## Calculated density of states near the Fermi level and Young's modulus of elemental crystals

The following table contains calculated density of states near the Fermi level and Young's modulus for 10 elemental crystals. The calculations used optB88-vdW as implemented in SIESTA 5.4.2.

```
crystal	structure	DOS within 0.2 eV of the Fermi level (states/eV per atom)	Young's modulus (GPa)
Ir	fcc	0.972	491.04
Ru	fcc	1.140	454.14
Cu	hcp	0.311	134.84
Pt	fcc	1.918	130.27
Ag	hcp	0.280	74.15
Pm	fcc	1.383	54.72
La	fcc	1.778	38.99
Li	fcc	0.492	14.59
Li	bcc	0.474	12.57
Na	bcc	0.428	11.22
```

The Young's modulus does not vary in any consistent way with the density of states near the Fermi level among these crystals. The highest and lowest values of the Young's modulus are those of Ir (491.04 GPa) and Na (11.22 GPa).